Gap between filled and empty levels and maximum atomic spin moment for a set of point defects in crystals that contain oxygen

The table lists the gap between filled and empty levels and maximum atomic spin moment of 11 point defects in crystals that contain oxygen. All values were calculated with r2SCAN0 in VASP. The geometry of each crystal was relaxed beforehand, using r2SCAN.

| crystal | crystal structure | defect | gap between filled and empty levels (eV) | max. spin moment of an atom (μB) |
|---|---|---|---|---|
| Li2TaSbO6 | R3 | Hf-doped, cell of 40 atoms | 0.000 | 0.166 |
| KReO4 | I4_1/a | Sr-doped, cell of 24 atoms | 0.000 | 0.430 |
| BaCu2O2 | I4_1/amd | P-doped, cell of 30 atoms | 1.840 | 0.280 |
| LuScTa2O8 | P2 | Ta vacancy (site 1 of 2), cell of 23 atoms | 1.712 | 0.239 |
| TiNiO3 | R-3 | Nb-doped, cell of 40 atoms | 0.000 | 1.757 |
| MgZnO2 | P3m1 | Cu-doped, cell of 36 atoms | 4.439 | 0.825 |
| GeO2 | rutile | 6.25% P | 2.919 | 0.452 |
| ScAlO3 | R3c | Sn-doped, cell of 40 atoms | 2.384 | 0.307 |
| Li14P2N6O3 | P-3 | N vacancy, cell of 24 atoms | 1.830 | 0.069 |
| BeO | wurtzite | 6.25% P | 3.075 | 0.360 |
| LaGaO3 | R-3c | Ga vacancy, cell of 29 atoms | 0.000 | 0.446 |

Knowing the gap between filled and empty levels of a crystal here says little about its maximum atomic spin moment.